I ran PBE calculations in VASP 6.6.1 for 10 crystals of space group P-43m that contain arsenic. The table gives the resulting band gap and lattice parameter a for each of them.

| crystal | band gap (eV) | a (Å) |
|---|---|---|
| Ga4AsP3 | 1.16 | 5.561 |
| Ti3As4 | 0.67 | 5.610 |
| Ga3AlAs4 | 0.55 | 5.740 |
| Al3BAs4 | 0.54 | 5.511 |
| Ga4As3P | 0.49 | 5.687 |
| GaB3As4 | 0.46 | 5.061 |
| Ga4SbAs3 | 0.00 | 5.875 |
| In4SbAs3 | 0.00 | 6.303 |
| GaIn3As4 | 0.00 | 6.076 |
| Ga3InAs4 | 0.00 | 5.866 |

On the whole, lattice parameter a falls as band gap rises in this table, though not in every case. Among the exceptions I count Ti3As4 and GaB3As4. Here the crystal with the larger band gap, Ti3As4 (0.67 eV against 0.46 eV), has the larger lattice parameter a (5.610 Å against 5.061 Å). Averaged over the 3 crystals that contain indium, the band gap is 0.00 eV, against 0.55 eV for the rest.